## Table of maximum zone-centre phonon frequency without LO shift and volume per atom for crystals of space group P-3m1 that contain sulfur

The table below lists the calculated maximum zone-centre phonon frequency without LO shift and volume per atom of 11 crystals of space group P-3m1 that contain sulfur, obtained with r2SCAN+D3(BJ) in VASP. Unlike the other columns, the mean atomic mass comes from the chemical formula, not from the calculations.

```
crystal	mean atomic mass (u)	max. phonon at Γ, no LO shift (cm⁻¹)	volume per atom (Å³)
In2SeS	85.2	281.63	28.01
Ga2SeS	62.6	346.97	22.96
ZrSnS4	56.4	360.99	22.80
HfTiS4	59.1	368.27	20.66
ZrTiS4	44.6	375.63	20.89
Mg2In2Te2S3	70.0	395.14	26.00
Mg2Ga2Te2S3	59.9	448.74	23.72
Al2SeS	41.2	483.12	23.21
Mg2Al2Te2S3	50.4	576.18	23.77
BeS	20.5	593.00	15.59
BS	21.4	1049.22	13.78
```

Maximum zone-centre phonon frequency without LO shift and mean atomic mass tend to move in opposite directions here, a higher maximum zone-centre phonon frequency without LO shift mostly coming with a lower mean atomic mass. Against the tendency, Mg2In2Te2S3 combines a higher maximum zone-centre phonon frequency without LO shift than ZrSnS4 (395.14 cm⁻¹ against 360.99 cm⁻¹) with a mean atomic mass that is higher (70.0 u against 56.4 u). Mg2Ga2Te2S3 and ZrTiS4 do not follow the tendency either. Here Mg2Ga2Te2S3 has the higher maximum zone-centre phonon frequency without LO shift, at 448.74 cm⁻¹ against 375.63 cm⁻¹ for ZrTiS4, while its mean atomic mass is higher, with 59.9 u against 44.6 u.